The table lists the band gap and effective electron mass of 13 crystals that contain strontium. All values were calculated with rSCAN in Quantum ESPRESSO. Structural relaxation was done separately, with r2SCAN.

| crystal | band gap (eV) | electron mass (mₑ) |
|---|---|---|
| SrO (rock salt) | 3.8 | 0.515 |
| SrCaO2 (R-3m) | 3.9 | 0.539 |
| BaSrO4 (P4/mmm) | 3.0 | 0.573 |
| SrO2 (I4/mmm) | 3.5 | 0.596 |
| BaSrZr2O6 (Cmcm) | 4.0 | 0.599 |
| SrTiO3 (cubic perovskite) | 2.4 | 0.603 |
| SrTiO3 (Imma) | 2.4 | 0.618 |
| BaSrZrTiO6 (F-43m) | 3.0 | 0.637 |
| BaSrTi2O6 (I4mm) | 2.3 | 0.642 |
| BaSrHfTiO6 (P4/mmm) | 2.3 | 0.709 |
| SrS2 (I4/mmm) | 1.8 | 1.027 |
| SrSc2TiO6 (R32) | 2.6 | 1.131 |
| SrAu2O4 (I4_1/a) | 1.9 | 2.147 |

Crystals with a larger effective electron mass tend to have a smaller band gap. An exception is SrSc2TiO6. Its effective electron mass of 1.131 mₑ is larger than the 0.642 mₑ of BaSrTi2O6. Its band gap of 2.6 eV is larger than the 2.3 eV of BaSrTi2O6. The effective electron mass of SrO2 (0.596 mₑ) is close to that of SrTiO3 (cubic perovskite) (0.603 mₑ). The band gap, however, is 3.5 eV for SrO2 and 2.4 eV for SrTiO3 (cubic perovskite).